### Volume per atom and maximum atomic spin moment of crystals that contain tantalum

This table holds calculated volume per atom and maximum atomic spin moment for 16 crystals that contain tantalum. The method was PBE+U, run in VASP. Unlike the other values, the mean atomic mass is simply worked out from the formula. Not all of these crystals are known to be makeable. Some exist only on paper, and these calculations do not settle the matter.

```
crystal      structure  mean atomic mass (u)  volume per atom (Å³)  max. spin moment of an atom (μB)
Mg2Ta2Ni2O9      P-3c1                    45                 10.96                               1.8
Na3TaMn2O6        Fddd                    38                 11.95                               4.6
Ca2Ta2V2O9       P-3c1                    46                 12.65                               2.7
Sr3TaCrO7         I4mm                    51                 13.91                               2.9
Li2Ta2MnO7        Cmcm                    45                 11.55                               4.6
CaTaFeO5          C2/c                    45                 13.77                               4.2
RbTa3Co2O10     P4/mmm                    57                 14.65                               2.7
Sr5Ta2V2O15      P-3m1                    48                 12.98                               0.0
Ba3Ta2FeO9        C2/m                    65                 14.21                               3.8
Sr2GdTaO6       P2_1/c                    61                 14.71                               6.8
Eu7TaSi4        Pmn2_1                   113                 28.81                               6.8
BaTa2V2O11        R-3m                    49                 16.28                               0.0
Ba4TaMnO8         Cmmm                    65                 16.21                               3.9
SrTa2Ni2O9      Cmc2_1                    51                 13.09                               1.5
Ba4TaCrO8         Cmmm                    65                 15.93                               2.9
Mg2Ta2CoO8        C2/c                    46                 11.42                               2.7
```

The largest volume per atom belongs to Eu7TaSi4, with 28.81 Å³. The smallest volume per atom belongs to Mg2Ta2Ni2O9, with 10.96 Å³. Here mean atomic mass and volume per atom mostly rise together. A higher mean atomic mass usually comes with a larger volume per atom.

Ba3Ta2FeO9 is an exception. Its mean atomic mass is higher than that of BaTa2V2O11 (65 u against 49 u). Yet its volume per atom is smaller: 14.21 Å³ against 16.28 Å³. Ca2Ta2V2O9 and CaTaFeO5 also break the pattern. Ca2Ta2V2O9 has the higher mean atomic mass, at 46 u against 45 u. Yet its volume per atom is smaller: 12.65 Å³ against 13.77 Å³.